For 7 crystals of space group I-42d that contain tellurium, lattice parameter a, effective hole mass and minimum optical phonon frequency were calculated with PBEsol in Quantum ESPRESSO and are tabulated below.

| crystal | a (Å) | hole mass (mₑ) | min. optical phonon at Γ (cm⁻¹) |
|---|---|---|---|
| GaCuTe2 | 5.995 | 0.09 | 54 |
| AlCuTe2 | 6.009 | 0.23 | 56 |
| LiGaTe2 | 6.305 | 0.32 | 42 |
| SiTe2 | 6.243 | 0.34 | 40 |
| Be2TeSe | 5.370 | 0.40 | 109 |
| Al2TeC | 5.447 | 0.41 | 108 |
| LiAlTe2 | 6.332 | 0.41 | 45 |

Broadly, a crystal with a higher minimum optical phonon frequency has a smaller lattice parameter a. One case against the tendency is LiAlTe2 versus SiTe2: minimum optical phonon frequency 45 cm⁻¹ against 40 cm⁻¹, but lattice parameter a 6.332 Å against 6.243 Å, so the lattice parameter a of LiAlTe2 is larger. The highest minimum optical phonon frequency belongs to Be2TeSe (109 cm⁻¹), the lowest to SiTe2 (40 cm⁻¹).